## Crystals of space group Pmn2_1: calculated maximum atomic spin moment and volume per atom

This table reports calculated maximum atomic spin moment and volume per atom for 7 crystals of space group Pmn2_1. The calculations used PBEsol in the unnamed plane-wave code. The column for mean atomic mass is derived from the formula and does not depend on the calculations.

| crystal | max. spin moment of an atom (μB) | mean atomic mass (u) | volume per atom (Å³) |
|---|---|---|---|
| Mn2PtRuAs2 | 3.216 | 92.6 | 14.5 |
| Mn2PtRuSb2 | 3.264 | 108.3 | 16.9 |
| TaCrO4 | 2.276 | 49.5 | 11.8 |
| MnCoSeC | 1.749 | 51.2 | 12.0 |
| CoAg2GeSe4 | 1.913 | 82.9 | 23.3 |
| MnFeB2 | 1.614 | 33.1 | 7.9 |
| Mn2PtRuP2 | 2.934 | 78.0 | 13.1 |

The maximum atomic spin moment of Mn2PtRuSb2, 3.264 μB, is the largest maximum atomic spin moment in the set. At the other end lies MnFeB2, with 1.614 μB. Crystals with a higher mean atomic mass tend to have a larger maximum atomic spin moment. MnCoSeC and TaCrO4 run counter to this trend. The mean atomic mass is 51.2 u for MnCoSeC and 49.5 u for TaCrO4, whereas the maximum atomic spin moment is 1.749 μB and 2.276 μB, so that the maximum atomic spin moment of MnCoSeC is smaller despite its higher mean atomic mass. The maximum atomic spin moment increases monotonically along Mn2PtRuP2 2.934 μB, Mn2PtRuAs2 3.216 μB, Mn2PtRuSb2 3.264 μB, a series in which a single element is replaced by the next one down its group. For the 3 crystals that contain ruthenium, the maximum atomic spin moment averages 3.138 μB. The other crystals average 1.888 μB.